## Crystals that contain arsenic: minimum direct gap, lattice thermal conductivity at 300 K and effective hole mass

I computed minimum direct gap, lattice thermal conductivity at 300 K and effective hole mass for 15 crystals that contain arsenic with PBEsol, using VASP. The results are in the table.

| crystal | minimum direct gap (eV) | lattice thermal conductivity at 300 K (W/(m K)) | hole mass (mₑ) |
|---|---|---|---|
| IrAs2 (P2_1/c) | 1.01 | 30 | 0.5 |
| Al3AsP2 (I-4m2) | 1.74 | 42 | 0.3 |
| CaMg2AsP (P3m1) | 1.96 | 5 | 0.3 |
| Al3InAs2P2 (P-4m2) | 1.22 | 16 | 0.3 |
| Al2GaAs2P (I-4m2) | 1.33 | 28 | 0.2 |
| MgSiAs2 (I-42d) | 1.06 | 12 | 0.2 |
| GaAl3As4 (P-43m) | 1.22 | 39 | 0.2 |
| Al3Sb2As (P3m1) | 0.39 | 27 | 0.2 |
| Al3InAs4 (Amm2) | 1.11 | 23 | 0.2 |
| GaAlAs2 (I-42d) | 1.17 | 33 | 0.2 |
| Al3InSb2As2 (P-4m2) | 0.82 | 20 | 0.1 |
| Ga3AlAs4 (I-42m) | 0.78 | 29 | 0.1 |
| Al2GaSb2As (I-4m2) | 0.36 | 21 | 0.1 |
| Zn2SiGeAs4 (I-4) | 0.61 | 17 | 0.1 |
| Al2InSb2As (I-4m2) | 0.34 | 10 | 0.1 |

In this table the lattice thermal conductivity at 300 K does not follow the minimum direct gap in any clear way. The lattice thermal conductivity at 300 K ranges from 5 W/(m K) for CaMg2AsP to 42 W/(m K) for Al3AsP2. 11 crystals contain aluminium. Their lattice thermal conductivity at 300 K averages 26 W/(m K), against 16 W/(m K) for the remaining ones.